## Calculated distance to the site's neighbours, density of states near the Fermi level and change in volume per atom, point defects in crystals that contain yttrium

For 9 point defects in crystals that contain yttrium, the distance to the site's neighbours, density of states near the Fermi level and change in volume per atom were calculated with r2SCAN using VASP. The results are tabulated below.

```json
[
  {"crystal": "YB2", "crystal structure": "P6/mmm", "defect": "12.5% C", "mean distance to neighbours (Å)": 1.8452, "DOS within 0.4 eV of the Fermi level (states/eV per atom)": 0.26, "change in volume (%)": -3.4},
  {"crystal": "YIn3N4", "crystal structure": "Pm-3m", "defect": "25% C", "mean distance to neighbours (Å)": 2.3828, "DOS within 0.4 eV of the Fermi level (states/eV per atom)": 0.36, "change in volume (%)": 2.1},
  {"crystal": "YNi2Si2", "crystal structure": "I4/mmm", "defect": "25% Cu", "mean distance to neighbours (Å)": 2.3452, "DOS within 0.4 eV of the Fermi level (states/eV per atom)": 0.47, "change in volume (%)": 1.2},
  {"crystal": "YSe", "crystal structure": "rock salt", "defect": "6.25% P", "mean distance to neighbours (Å)": 2.7382, "DOS within 0.4 eV of the Fermi level (states/eV per atom)": 0.49, "change in volume (%)": -0.1},
  {"crystal": "YSi2", "crystal structure": "P6/mmm", "defect": "Hf-doped, cell of 36 atoms", "mean distance to neighbours (Å)": 3.0037, "DOS within 0.4 eV of the Fermi level (states/eV per atom)": 0.49, "change in volume (%)": -1.5},
  {"crystal": "YNi4B", "crystal structure": "P6/mmm", "defect": "16.7% C", "mean distance to neighbours (Å)": 1.9759, "DOS within 0.4 eV of the Fermi level (states/eV per atom)": 0.56, "change in volume (%)": -0.3},
  {"crystal": "Y5Si3", "crystal structure": "P6_3/mcm", "defect": "16.7% Bi", "mean distance to neighbours (Å)": 3.3019, "DOS within 0.4 eV of the Fermi level (states/eV per atom)": 0.58, "change in volume (%)": 2.8},
  {"crystal": "YRh2", "crystal structure": "cubic Laves", "defect": "25% La", "mean distance to neighbours (Å)": 3.1808, "DOS within 0.4 eV of the Fermi level (states/eV per atom)": 0.65, "change in volume (%)": 1.7},
  {"crystal": "LaY", "crystal structure": "P3m1", "defect": "12.5% K", "mean distance to neighbours (Å)": 3.7730, "DOS within 0.4 eV of the Fermi level (states/eV per atom)": 1.49, "change in volume (%)": 2.1}
]
```

LaY with 12.5% K came out with the highest density of states near the Fermi level (1.49 states/eV per atom), while YB2 with 12.5% C had the lowest density of states near the Fermi level (0.26 states/eV per atom). Crystals with a higher density of states near the Fermi level mostly had a larger distance to the site's neighbours as well. Against this tendency, the distance to the site's neighbours of YNi4B with 16.7% C (1.9759 Å) was smaller than that of YIn3N4 with 25% C (2.3828 Å), even though YNi4B with 16.7% C had the higher density of states near the Fermi level (0.56 states/eV per atom against 0.36 states/eV per atom).